Listed below are the minimum direct gap and electron affinity of 9 films that contain nitrogen, as calculated with HSE06@PBE in GPAW 26.7.0. The atomic positions and cell shapes were relaxed with PBEsol first.

\begin{tabular}{lrrrr}
\hline
crystal & crystal structure & film & minimum direct gap (eV) & electron affinity (eV) \\
\hline
BaCSNCl(010) & P2\_1/m & 6.9 Å & 5.1 & 1.126 \\
ZrNF(001) & P2\_1/c & 7.9 Å & 2.4 & 1.226 \\
NbNO(010) & P2\_1/c & 5.0 Å & 2.0 & 1.914 \\
Y2AlGaN4(010) & Cm & 5.2 Å & 2.3 & 2.251 \\
AlBN2(11-20) & P3m1 & 12.8 Å & 3.1 & 2.267 \\
Al2GaN3(010) & Imm2 & 4.7 Å & 3.3 & 3.516 \\
AlGaInN3(100) & P2\_1 & 14.7 Å & 2.6 & 3.761 \\
GaN(110) & zinc blende & 6.4 Å & 2.9 & 3.847 \\
YNbSN2(11-20) & P-6m2 & 3.6 Å & 2.5 & 4.175 \\
\hline
\end{tabular}

- Of all crystals here, BaCSNCl(010) comes out with the smallest electron affinity, 1.126 eV. At the other end is YNbSN2(11-20), with 4.175 eV.
- If you sort the crystals by minimum direct gap, the electron affinity does not rise or fall in any clear pattern.
- If you take only the 4 crystals that contain gallium, the mean electron affinity is 3.344 eV, compared with 2.142 eV for the rest.